The shear modulus, elastic constant C11 and elastic constant C44 of 8 crystals that contain molybdenum are tabulated below. I obtained them from calculations with GFN1-xTB, carried out in tblite.

| crystal | shear modulus (GPa) | C11 (GPa) | C44 (GPa) |
|---|---|---|---|
| NbMo3Se4S4 (P3m1) | 21 | 133.86 | 4.5 |
| NbWMo2S8 (P-6m2) | 22 | 153.68 | 3.8 |
| TaWMo2S8 (P3m1) | 26 | 162.87 | 7.1 |
| NbW2MoS8 (P-6m2) | 27 | 167.36 | 7.2 |
| TaW2MoS8 (P3m1) | 27 | 176.23 | 6.5 |
| TaW2MoS8 (P-6m2) | 29 | 176.57 | 7.9 |
| Mo6SbSe8 (R-3) | 29 | 90.49 | 25.4 |
| W2Mo2SeS7 (P3m1) | 30 | 175.60 | 9.1 |

I see a tendency for the elastic constant C44 to follow the shear modulus: where the shear modulus is higher, the elastic constant C44 is mostly higher too. Not every crystal fits. Compared with NbMo3Se4S4, NbWMo2S8 has a higher shear modulus (22 GPa versus 21 GPa) but a lower elastic constant C44 (3.8 GPa versus 4.5 GPa).

I split the table into the 3 crystals that contain niobium and the remainder. The mean shear modulus is 23 GPa in the first group and 28 GPa in the second. The shear modulus ranges from 21 GPa for NbMo3Se4S4 to 30 GPa for W2Mo2SeS7.